Calculated work function and mean nearest-neighbour distance for films with (0001) faces that contain silver

This table holds work function and mean nearest-neighbour distance for 7 films with (0001) faces that contain silver, each obtained from PBEsol calculations run in GPAW.

| crystal | crystal structure | film | work function (eV) | mean nearest-neighbour distance (Å) |
|---|---|---|---|---|
| In2Ag2Sn(0001) | – | 12 Å, Sn at the surface | 4.21 | 2.83 |
| AlIn2Ag2(0001) | – | 12 Å, Al at the surface | 4.37 | 2.79 |
| Ag(0001) | hcp | 4.7 Å | 4.71 | 2.84 |
| LaAg2Au9(0001) | – | 7 Å, Ag at the surface | 4.91 | 2.83 |
| AgAu2(0001) | – | 7 Å, Au at the surface | 5.01 | 2.85 |
| AgAu(0001) | – | 10 Å, Au at the surface | 5.21 | 2.85 |
| AgPd2(0001) | – | 7 Å, Pd at the surface | 5.41 | 2.79 |

AgPd2(0001) has the largest work function in the table, 5.41 eV, and In2Ag2Sn(0001) the smallest, 4.21 eV. The work function and the mean nearest-neighbour distance do not follow each other in any clear way here. For the remaining entries the mean work function is 4.67 eV, against 5.04 eV for the 3 that contain gold.